This table reports calculated defect formation energy, outward shift of the neighbours, maximum gap near the Fermi level and maximum shift of a host atom for 7 cadmium vacancies in crystals that contain sulfur. All values come from PBE calculations performed in the unnamed plane-wave code.

```
crystal,crystal structure,defect,defect formation energy (eV),mean outward shift of neighbours (Å),max. gap near the Fermi level (eV),max. shift of a host atom (Å)
MgCdS2,P3m1,"Cd vacancy, cell of 35 atoms",4.234,0.0,1.904,0.1
Cd6TeSe2S3,Cm,"Cd vacancy (site 6 of 6), cell of 35 atoms",3.371,0.0,0.793,0.2
Cd5Se4S,Imm2,"Cd vacancy (next to 4 Se), cell of 29 atoms",3.372,-0.2,0.699,0.2
Cd4SeS3,P3m1,"Cd vacancy (site 1 of 4), cell of 31 atoms",3.769,-0.1,1.001,0.2
Cd4Hg2Se5S,Cm,"Cd vacancy (site 1 of 4), cell of 35 atoms",3.014,-0.2,0.250,0.2
MgCd2Te2S,I-4m2,"Cd vacancy, cell of 29 atoms",2.698,-0.3,0.905,0.8
Zn4Cd2Te3S3,Cm,"Cd vacancy (next to 2 S and 2 Te), cell of 35 atoms",1.790,-0.4,0.595,1.0
```

Crystals with a larger maximum gap near the Fermi level tend to have a higher defect formation energy as well, although the trend is not without exceptions. An exception is the Cd vacancy in MgCd2Te2S. Its maximum gap near the Fermi level (0.905 eV) is larger than that of the Cd vacancy in Cd5Se4S (0.699 eV), yet its defect formation energy, 2.698 eV, is lower than the 3.372 eV of the Cd vacancy in Cd5Se4S. Among the crystals in the table, the Cd vacancy in MgCdS2 has the largest maximum gap near the Fermi level, at 1.904 eV, and the Cd vacancy in Cd4Hg2Se5S has the smallest maximum gap near the Fermi level, at 0.250 eV.